# Comparing density of states near the Fermi level and distance to the site's neighbours across point defects in crystals that contain aluminium

The table lists the density of states near the Fermi level and distance to the site's neighbours of 13 point defects in crystals that contain aluminium. We calculate all values with r2SCAN+SOC in the unnamed plane-wave code.

| crystal | crystal structure | defect | DOS within 0.4 eV of the Fermi level (states/eV per atom) | mean distance to neighbours (Å) |
|---|---|---|---|---|
| Al4PN3 | P3m1 | S-doped, cell of 32 atoms | 0.1 | 2.294 |
| AlPt | P2_13 | Ag-doped, cell of 32 atoms | 0.1 | 2.683 |
| TaAl3 | I4/mmm | In-doped, cell of 36 atoms | 0.2 | 2.871 |
| Al5Mo | R-3c | V-doped, cell of 48 atoms | 0.2 | 2.753 |
| Ta4AlC3 | P6_3/mmc | 12.5% Ti | 0.2 | 2.196 |
| Al | I4/mmm | 3.12% Ru | 0.4 | 2.748 |
| Ti2AlC | P6_3/mmc | Nb-doped, cell of 32 atoms | 0.4 | 2.146 |
| Nb2AlC | P6_3/mmc | 25% Cd | 0.4 | 3.099 |
| AlCo | CsCl type | Cd-doped, cell of 32 atoms | 0.4 | 2.531 |
| TiAl3 | I4/mmm | 8.33% Hg | 0.4 | 2.844 |
| TiAlCu2 | Heusler | Ga-doped, cell of 32 atoms | 0.4 | 2.604 |
| Ba3Al3Ga2 | P6_3/mmc | Li-doped, cell of 32 atoms | 0.4 | 2.689 |
| AlRu | CsCl type | W-doped, cell of 32 atoms | 0.7 | 2.590 |

- We find no clear connection between the distance to the site's neighbours and the density of states near the Fermi level of these crystals.
- With a distance to the site's neighbours of 2.683 Å for Ag-doped AlPt and 2.689 Å for Li-doped Ba3Al3Ga2, the two crystals are almost equal in this respect, yet the density of states near the Fermi level is 0.1 states/eV per atom for Ag-doped AlPt and 0.4 states/eV per atom for Li-doped Ba3Al3Ga2.
- At 3.099 Å, the distance to the site's neighbours of Nb2AlC with 25% Cd is the largest distance to the site's neighbours in the table. The smallest distance to the site's neighbours belongs to Nb-doped Ti2AlC, with 2.146 Å.